## Density of states near the Fermi level and mean nearest-neighbour distance of films that contain zinc

Listed are 6 films that contain zinc with their density of states near the Fermi level and mean nearest-neighbour distance, as calculated with PBE in SIESTA 5.4.2.

```
crystal	crystal structure	film	DOS within 0.2 eV of the Fermi level (states/eV per atom)	mean nearest-neighbour distance (Å)
Zr4Zn2PdPt(110)	–	10 Å, Pt at the surface	1.232	2.828
Sc2ZnPt(110)	–	9 Å, Sc at the surface	0.746	2.756
MgScZnPt(110)	–	9 Å, Mg at the surface	0.513	2.742
Zr4Zn2CoPd(110)	–	10 Å, Co at the surface	1.223	2.730
ZnAu(10-10)	NiAs type	10.5 Å	0.281	2.620
Zn2NiCu(110)	P4/mmm	7.7 Å	0.413	2.487
```

The density of states near the Fermi level and the mean nearest-neighbour distance largely follow each other: a higher density of states near the Fermi level usually comes with a larger mean nearest-neighbour distance. Zr4Zn2CoPd(110) departs from this. Its density of states near the Fermi level is higher than that of Sc2ZnPt(110) (1.223 states/eV per atom against 0.746 states/eV per atom), yet its mean nearest-neighbour distance is smaller (2.730 Å against 2.756 Å). The highest density of states near the Fermi level is found for Zr4Zn2PdPt(110) and the lowest density of states near the Fermi level for ZnAu(10-10), at 1.232 states/eV per atom and 0.281 states/eV per atom.